**Films with (10-10) faces: band gap, electron affinity and ionisation energy**

Calculations with r2SCAN in the unnamed code gave the band gap, electron affinity and ionisation energy of 7 films with (10-10) faces, which are collected in this table. Before these calculations, all structures had been relaxed with PBE.

| crystal | crystal structure | film | band gap (eV) | electron affinity (eV) | ionisation energy (eV) |
|---|---|---|---|---|---|
| MgZn4O5(10-10) | – | 14 Å, Mg at the surface | 1.5 | 3.790 | 5.304 |
| Ge(10-10) | R-3 | 3.6 Å, H-capped | 2.4 | 3.118 | 5.501 |
| CdS(10-10) | wurtzite | 14.5 Å | 1.7 | 4.470 | 6.213 |
| Cd6TeSe2S3(10-10) | P31m | 6.5 Å | 2.2 | 3.873 | 6.038 |
| CoF3(10-10) | R-3c | 7.4 Å | 1.0 | 7.692 | 8.670 |
| SiGe(10-10) | R-3m | 5.7 Å, H-capped | 1.8 | 3.271 | 5.120 |
| CaLiAs(10-10) | P-62m | 12.4 Å | 1.2 | 1.877 | 3.053 |

The electron affinity ranged from 1.877 eV for CaLiAs(10-10) to 7.692 eV for CoF3(10-10). The electron affinity tended to follow the ionisation energy. Crystals whose ionisation energy was higher generally showed a larger electron affinity. Ge(10-10) and MgZn4O5(10-10) went against this. With an ionisation energy of 5.501 eV, Ge(10-10) exceeded MgZn4O5(10-10), at 5.304 eV, yet the electron affinity of Ge(10-10) was 3.118 eV and thus smaller than the 3.790 eV of MgZn4O5(10-10).